Below are calculated values of the mean nearest-neighbour distances for 10 crystals of space group Pm. The method throughout was rev-vdW-DF2, run in CP2K. No calculation was needed for the mean atomic mass, which is fixed by the formula.

| crystal | mean atomic mass (u) | mean nearest-neighbour distance (Å) |
|---|---|---|
| Pb4Te2SeS | 149.38 | 3.037 |
| ReW2MoSe8 | 106.80 | 2.552 |
| W3MoTe2Se2S4 | 99.07 | 2.495 |
| NbW3Se2S6 | 82.89 | 2.458 |
| Cd4AsPCl2 | 78.30 | 2.588 |
| ReW2MoS8 | 75.53 | 2.410 |
| Ge2SeS | 64.07 | 2.581 |
| SiGe3Sn2N8 | 42.53 | 1.856 |
| GaAl3N4 | 25.84 | 1.906 |
| Al3Ga2B3N8 | 22.80 | 1.713 |

Where the mean nearest-neighbour distance is larger, the mean atomic mass is mostly higher as well, though not in every case. Ge2SeS goes against this: its mean nearest-neighbour distance is larger than that of NbW3Se2S6 (2.581 Å against 2.458 Å), yet its mean atomic mass is lower (64.07 u against 82.89 u). For mean nearest-neighbour distance, the extremes are Pb4Te2SeS at 3.037 Å and Al3Ga2B3N8 at 1.713 Å, the former being the largest and the latter the smallest in the set.

Whether every crystal here can actually be made is not something these calculations tell us. Some are known only on paper.